Calculated values of mean nearest-neighbour distance and longitudinal speed of sound across crystals that contain cadmium

The table lists the mean nearest-neighbour distance and longitudinal speed of sound of 13 crystals that contain cadmium. We calculate all values with r2SCAN in the unnamed code.

| crystal | structure | mean nearest-neighbour distance (Å) | longitudinal speed of sound (km/s) |
|---|---|---|---|
| Cd3PbTe4 | Pm-3m | 3.0986 | 3.34 |
| ZnCdO2 | R3m | 2.0152 | 4.93 |
| MgCd5Se3S3 | P3m1 | 2.5609 | 4.02 |
| MgCd2Se2S | I-4m2 | 2.5645 | 4.08 |
| Cd2SeO | P-4m2 | 2.3830 | 3.86 |
| CdF2 | fluorite | 2.3333 | 4.99 |
| K4CdAsP | R3m | 2.9476 | 3.42 |
| CdCu2SiTe4 | Aem2 | 2.5709 | 3.61 |
| CdCO3 | R-3c | 1.4887 | 5.57 |
| Mg2Cd3Se5 | I-4m2 | 2.6078 | 3.93 |
| MgIn4CdO8 | F-43m | 2.1325 | 5.85 |
| CdPb3Te4 | Pm-3m | 3.2129 | 3.08 |
| MgCdSe2 | P-3m1 | 2.7898 | 4.19 |

The longitudinal speed of sound and the mean nearest-neighbour distance run in opposite directions: where the longitudinal speed of sound is higher, the mean nearest-neighbour distance is usually smaller. MgCdSe2 and Cd2SeO illustrate a departure: the longitudinal speed of sound is 4.19 km/s for MgCdSe2 and 3.86 km/s for Cd2SeO, but the mean nearest-neighbour distance of MgCdSe2 (2.7898 Å) is larger than that of Cd2SeO (2.3830 Å). The table spans longitudinal speed of sound values between 3.08 km/s, for CdPb3Te4, and 5.85 km/s, for MgIn4CdO8.